The values of cohesive energy and bulk modulus shown here for 6 crystals of three elements come from PBE calculations carried out in the unnamed code. The mean atomic mass is not a calculated result. It follows directly from the chemical formula.

```
crystal   structure  cohesive energy (eV/atom)  bulk modulus (GPa)  mean atomic mass (u)
In3SbTe2       Immm                       2.63                  43                 120.2
CdSiAs2       I-42d                       2.94                  59                  72.6
InGaP2          R3m                       3.28                  66                  61.6
ZnSnP2        I-42d                       3.02                  65                  61.5
HfSiO4     I4_1/amd                       7.05                 210                  45.1
LiGeN        P6_3mc                       3.83                  65                  31.2
```

On the whole, crystals with a higher bulk modulus also have a higher cohesive energy, though the trend is not strict. This does not hold for InGaP2 and LiGeN. The bulk modulus of InGaP2 is higher (66 GPa against 65 GPa), but its cohesive energy of 3.28 eV/atom is lower than the 3.83 eV/atom of LiGeN. Of all the entries, HfSiO4 comes out with the highest bulk modulus (210 GPa) and In3SbTe2 with the lowest bulk modulus (43 GPa).